This table gives mean nearest-neighbour distances for 13 crystals that contain gallium. The values are not measured. They were calculated with PBE, using VASP. The mean atomic mass follows from the chemical formula alone, so it is not a calculated result.

```
crystal,mean atomic mass (u),mean nearest-neighbour distance (Å)
YGa2InO6 (Cm),44,1.9686
Y3Al2GaO9 (P-3m1),36,2.0166
GaInN2 (Ima2),53,2.0231
Ga3InN4 (C2/m),48,2.1065
Ga6As3PN2 (P31m),59,2.1812
Nb2GaC (P6_3/mmc),67,2.3587
AlGa3P4 (R3m),45,2.3825
Al3Ga3As2P4 (Pmm2),47,2.4051
Ga2In2As3P (R3m),78,2.5213
Ga2In2SbAs3 (Cm),89,2.5740
GdGa2Ni (Cmmm),89,2.5770
Ga4InSb3As2 (R3m),91,2.6136
Ta2Ga3Ag3 (P-4m2),112,2.8007
```

Among these crystals, the mean nearest-neighbour distance ranges from 1.9686 Å for YGa2InO6 to 2.8007 Å for Ta2Ga3Ag3. The table shows a tendency for the mean atomic mass to increase with the mean nearest-neighbour distance. Some crystals do not fit this tendency. AlGa3P4 and GaInN2 do not follow this tendency. AlGa3P4 has the larger mean nearest-neighbour distance (2.3825 Å against 2.0231 Å), but its mean atomic mass is lower (45 u against 53 u).